# Calculated change in volume per atom, distance to the site's neighbours and substitution energy of chlorine-doped crystals that contain nitrogen

This table holds calculated values of the change in volume per atom, distance to the site's neighbours and substitution energy for 11 chlorine-doped crystals that contain nitrogen, obtained with SevenNet-0 in SevenNet 0.13.0.

| crystal | crystal structure | defect | change in volume (%) | mean distance to neighbours (Å) | substitution energy (eV) |
|---|---|---|---|---|---|
| Si2N2O | Cmc2_1 | Cl-doped, cell of 30 atoms | 2.75 | 2.19 | 3.8 |
| NbNO | P2_1/c | Cl-doped, cell of 24 atoms | 3.82 | 2.41 | 3.4 |
| NbN | WC type | Cl-doped, cell of 36 atoms | 1.93 | 2.43 | 3.3 |
| ZrHf2NbN4 | Cmmm | Cl-doped, cell of 32 atoms | 2.55 | 2.49 | 3.0 |
| Hf3TiC2N2 | P4mm | Cl-doped, cell of 32 atoms | 2.37 | 2.47 | 2.2 |
| Zr2CN | R-3m | Cl-doped, cell of 28 atoms | 2.76 | 2.53 | 2.0 |
| Zr6CN3 | R3 | Cl-doped, cell of 40 atoms | 1.66 | 2.51 | 1.7 |
| ZrHf3C3N | R3m | Cl-doped, cell of 32 atoms | 2.00 | 2.50 | 0.7 |
| Ti4CN3 | R-3m | Cl-doped, cell of 32 atoms | 2.05 | 2.32 | 0.4 |
| Ca6Pb2SeN | Fm-3m | Cl-doped, cell of 40 atoms | -1.23 | 2.79 | -1.0 |
| Li5GaTeN2 | P4/mmm | Cl-doped, cell of 36 atoms | 0.33 | 2.88 | -1.6 |

Where the substitution energy is higher, the change in volume per atom is mostly larger too. Cl-doped NbN and Cl-doped Zr2CN go against this tendency: Cl-doped NbN has the higher substitution energy (3.3 eV against 2.0 eV), yet its change in volume per atom is smaller (1.93 % against 2.76 %). The substitution energy is highest for Cl-doped Si2N2O, at 3.8 eV, and lowest for Cl-doped Li5GaTeN2, at -1.6 eV. Only neutral defects appear, and the reference for exchanged atoms is the pure elements.